## Calculated volume per atom, bulk modulus and shear modulus of crystals that contain arsenic

Set: 16 crystals that contain arsenic. Quantities: volume per atom, bulk modulus and shear modulus. Source: PBEsol calculations in the unnamed plane-wave code.

```
crystal     structure  volume per atom (Å³)  bulk modulus (GPa)  shear modulus (GPa)
RbKAs2F12         P-1                  15.2                  12                 6.30
Cs4CdAsP          R3m                  44.7                  13                 5.85
In2SbAs          P3m1                  31.3                  48                21.97
In6SbAs4P        P3m1                  28.7                  54                24.55
In4AsP3            Cm                  26.0                  64                30.82
Al6Sb3AsP2       P31m                  25.0                  64                33.51
Al3SbAs2        I-4m2                  24.8                  65                35.01
CdSiAs2         I-42d                  23.7                  67                32.44
Sr2Au2AsP       P-6m2                  23.3                  68                39.58
Al4As3P         P-43m                  22.2                  76                41.08
Y3Sc2InAs6       P3m1                  22.3                  84                43.19
Ga3As2N          Imm2                  18.2                  90                51.99
Th4As3P         Im-3m                  22.9                 108                47.67
Sc2AsO           R-3m                  15.0                 123                67.31
ScPd7As2       I4/mmm                  15.9                 165                48.66
Mo3As2P         P-62c                  15.3                 213               121.42
```

In most cases, where the shear modulus is higher, the volume per atom is smaller. Not all pairs follow the trend. Sr2Au2AsP has a higher shear modulus than RbKAs2F12 (39.58 GPa vs. 6.30 GPa). Its volume per atom is larger, though: 23.3 Å³ vs. 15.2 Å³.

Of all entries, Cs4CdAsP shows the largest volume per atom, 44.7 Å³. At the other end is Sc2AsO, with 15.0 Å³. Mean volume per atom: 17.7 Å³ for the 3 crystals that contain scandium, 24.7 Å³ for the others.